The volume per atom and Young's modulus of 7 crystals of space group Cmmm that contain oxygen are listed in the table below. All values were calculated at the MACE-MPA-0 level with MACE.

| crystal | volume per atom (Å³) | Young's modulus (GPa) |
|---|---|---|
| Ir3O8 | 11.43 | 253 |
| HfSnO4 | 12.69 | 239 |
| HfGeO4 | 11.20 | 265 |
| CrW2O9 | 14.94 | 177 |
| HfSiO4 | 10.19 | 328 |
| Hf2SiGeO8 | 10.67 | 293 |
| ZnGe3O4 | 12.86 | 77 |

Crystals with a higher Young's modulus tend to have a smaller volume per atom. Contrary to this tendency, CrW2O9 has a higher Young's modulus than ZnGe3O4 (177 GPa against 77 GPa), while its volume per atom is larger (14.94 Å³ against 12.86 Å³). The largest volume per atom in the table is found for CrW2O9 (14.94 Å³), and the smallest for HfSiO4 (10.19 Å³).